## Crystals that contain tin: calculated minimum direct gaps

The table below lists the minimum direct gaps of 12 crystals that contain tin, calculated with GLLB-SC in GPAW. Structures used here had been relaxed beforehand with rVV10. The mean atomic mass is not a calculated result. It follows directly from the formula.

```
crystal	mean atomic mass (u)	minimum direct gap (eV)
SrSnBr4 (P4/nmm)	87.66	4.46
BaSnBr4 (P4/nmm)	95.94	4.41
SnPbBr4 (P4/nmm)	107.59	3.27
MgGe2SnO4 (P4mm)	44.03	3.24
Ge3SnI8 (R-3m)	112.65	2.85
GeSnBr4 (P4/nmm)	85.16	2.36
CdSnO2 (P4/nmm)	65.78	2.06
GeSnS2 (Pmc2_1)	63.86	2.04
SnSe (Pnma)	98.84	1.66
CdSnBr4 (P4/nmm)	91.79	1.53
Ge3Sn3Te3SeS2 (Cm)	91.66	0.93
GeSnBi4Te8 (C2/m)	146.29	0.88
```

The largest minimum direct gap in the table belongs to SrSnBr4 (4.46 eV), the smallest to GeSnBi4Te8 (0.88 eV). No clear relation between mean atomic mass and minimum direct gap shows up in this table. Mean minimum direct gap: 3.21 eV for the 5 crystals that contain bromine, 1.95 eV for all others.